Calculated band gaps for crystals of space group I4/m

The numbers below are calculated, not measured: band gaps for 6 crystals of space group I4/m, obtained with PBE0 in the unnamed plane-wave code. The crystal structures were relaxed beforehand with PBE, not with the method used for these values. The mean atomic mass is listed for reference. It is fixed by the composition, not computed. Keep in mind that calculations like these do not tell you whether all of these crystals can be made. Some of them exist only on paper.

```
crystal,band gap (eV),mean atomic mass (u)
PbTiO3,4.4,60.6
Sr2NiWO6,4.7,51.4
Sr2MgWO6,5.1,47.9
Sr2NiTeO6,4.0,45.8
Sr2TiSnO6,5.3,43.8
Sr2NiMoO6,3.8,42.6
```

In this set, Sr2TiSnO6 has the largest band gap, 5.3 eV, and Sr2NiMoO6 the smallest, 3.8 eV. For these crystals, knowing the band gap doesn't tell you much about the mean atomic mass. If you take the 3 entries that contain nickel, their band gap averages 4.2 eV. For the others the average is 4.9 eV.